Point defects in crystals that contain platinum: density of states near the Fermi level and defect formation energy

All 13 point defects in crystals that contain platinum in the table were run with PBEsol in VASP 6.6.1, and the columns give density of states near the Fermi level and defect formation energy.

```
crystal      crystal structure                                                                               defect  DOS within 0.4 eV of the Fermi level (states/eV per atom)  defect formation energy (eV)
Pt8Si3Ge                  P2/m                                           Si vacancy (site 1 of 2), cell of 23 atoms                                                      0.323                         3.035
PdPtSiGe                Pmn2_1                                                     N interstitial, cell of 33 atoms                                                      0.257                         1.900
Pt7Ir                     Cmmm                                           Pt vacancy (site 2 of 3), cell of 31 atoms                                                      1.448                         1.010
Ni2Pt2Si3Ge                 Pm                           Si vacancy (next to 2 Ni, 4 Pt and 2 Si), cell of 31 atoms                                                      0.277                         1.984
PtRu2                     Immm                                                  Ru-on-Pt antisite, cell of 27 atoms                                                      0.916                         0.259
PdPtIr2Si4                  Pm                                                    Pd interstitial, cell of 33 atoms                                                      0.191                         2.501
NiPtSi2                 Pmc2_1                                                  Pt-on-Ni antisite, cell of 32 atoms                                                      0.265                        -0.179
AgPt3                     Cmmm  Pt vacancy (site 1 of 2), +0.5% biaxial strain in the (110) plane, cell of 31 atoms                                                      0.890                         1.208
Mn3Ni2PtSb3               P3m1                           Sb vacancy (next to 6 Mn, 1 Ni and 3 Pt), cell of 35 atoms                                                      0.370                         3.528
Pt2Si                   I4/mmm                                                    Si interstitial, cell of 25 atoms                                                      0.384                         2.140
AlPt                 CsCl type                                                         Pt vacancy, cell of 31 atoms                                                      0.364                         1.310
Pd2Pt2SiGe                Pmmm                                                  Pt-on-Si antisite, cell of 24 atoms                                                      0.388                         3.485
AlInPt            half-Heusler                                                  Al-on-Pt antisite, cell of 24 atoms                                                      0.369                         2.013
```

The highest density of states near the Fermi level in the table belongs to the Pt vacancy in Pt7Ir at 1.448 states/eV per atom, and the lowest to the Pd interstitial in PdPtIr2Si4 at 0.191 states/eV per atom. Comparing density of states near the Fermi level with defect formation energy across the table, I don't see a clear pattern. With density of states near the Fermi level values of 0.370 states/eV per atom and 0.369 states/eV per atom, the Sb vacancy in Mn3Ni2PtSb3 and the Al-on-Pt antisite in AlInPt are nearly matched, whereas their defect formation energy comes out at 3.528 eV and 2.013 eV.